# Crystals of space group Cmmm and their formation energy, density of states near the Fermi level, Fermi velocity and density

Here we collect 6 crystals of space group Cmmm. For each one the table gives the formation energy, density of states near the Fermi level, Fermi velocity and density, calculated with optB88-vdW using CP2K 2026.2.

```
crystal	formation energy (eV/atom)	DOS within 0.2 eV of the Fermi level (states/eV per atom)	mean Fermi velocity (×10⁵ m/s)	density (g/cm³)
TaSi	-0.112	0.427	8.1	10.907
NbSi	-0.212	0.551	7.0	6.213
W2SiGe	0.458	0.739	6.1	12.579
AgMo	0.497	0.689	5.5	10.124
TiMo	-0.109	1.136	4.6	7.527
ZrSi	-0.515	0.449	4.4	5.329
```

If you compare pairs of crystals, the one with the higher density mostly also has the higher formation energy. An example that breaks the pattern: TaSi (density 10.907 g/cm³, formation energy −0.112 eV/atom) and AgMo (density 10.124 g/cm³, formation energy 0.497 eV/atom). Although the density of TaSi is higher, its formation energy is lower. W2SiGe comes out on top in density, at 12.579 g/cm³, while ZrSi sits at the bottom with 5.329 g/cm³.